For 11 crystals of space group P-4m2 that contain phosphorus, the shear modulus, lattice parameter a and elastic constant C33 were obtained from PET-OMat-S calculations carried out in UPET, and the results are compiled below.

| crystal | shear modulus (GPa) | a (Å) | C33 (GPa) |
|---|---|---|---|
| In6Sb5P | 19 | 4.6060 | 59 |
| In2SbP | 24 | 4.4496 | 67 |
| In4SbAsP2 | 25 | 4.3675 | 69 |
| In3AsP2 | 29 | 4.2675 | 79 |
| Al2AsP | 43 | 3.9725 | 113 |
| Li2FeCoP2 | 52 | 3.6793 | 116 |
| Al2Ga3InP6 | 45 | 3.9431 | 116 |
| Ga2PN | 71 | 3.5672 | 171 |
| Ti4Ni3P8 | 77 | 3.4651 | 213 |
| Co2PCl | 29 | 2.9136 | 263 |
| B2PN | 195 | 2.9162 | 484 |

A broad positive correlation between elastic constant C33 and shear modulus is observed, with a higher elastic constant C33 mostly going together with a higher shear modulus. This tendency is not followed by Co2PCl and Li2FeCoP2. Although the elastic constant C33 of Co2PCl is higher (263 GPa against 116 GPa), its shear modulus of 29 GPa is lower than the 52 GPa of Li2FeCoP2. When the crystals are divided according to whether they contain indium, mean shear moduli of 28 GPa (for the 5 that do) and 78 GPa (for the others) are obtained. The upper end of the shear modulus range is occupied by B2PN (195 GPa) and the lower end by In6Sb5P (19 GPa).